Point defects in crystals that contain gallium: change in volume per atom and distance to the site's neighbours

Listed here are 8 point defects in crystals that contain gallium together with their change in volume per atom and distance to the site's neighbours, each obtained from a PBE calculation in VASP 6.6.1.

| crystal | crystal structure | defect | change in volume (%) | mean distance to neighbours (Å) |
|---|---|---|---|---|
| ScAlGa2N4 | P3m1 | Sn-doped, cell of 32 atoms | 3.1 | 2.123 |
| Ga4As3P | Cm | 25% Si | 0.3 | 2.428 |
| Ga2SbP | P-4m2 | Si-doped, cell of 32 atoms | 0.1 | 2.446 |
| AlGa5P2N4 | Cm | 12.5% C | 0.0 | 2.012 |
| ZrGa3 | I4/mmm | 6.67% Al | -0.1 | 2.927 |
| Al2Ga2Sb2AsP | Pm | 25% Si | -0.1 | 2.566 |
| BaGaCu2 | R-3m | 12.5% Ge | -0.4 | 2.527 |
| GaIn2Sb2As | P3m1 | Al-doped, cell of 24 atoms | -1.8 | 2.611 |

Taken as a whole, the table shows a tendency for the distance to the site's neighbours to be smaller in crystals whose change in volume per atom is larger. Ga4As3P with 25% Si goes against this trend. Its change in volume per atom is larger than that of AlGa5P2N4 with 12.5% C, 0.3 % against 0.0 %. Yet its distance to the site's neighbours is larger, 2.428 Å against 2.012 Å.

ZrGa3 with 6.67% Al shows the largest distance to the site's neighbours in the table (2.927 Å), while the smallest belongs to AlGa5P2N4 with 12.5% C (2.012 Å). The 3 crystals that contain aluminium have a mean distance to the site's neighbours of 2.234 Å, and the others one of 2.588 Å.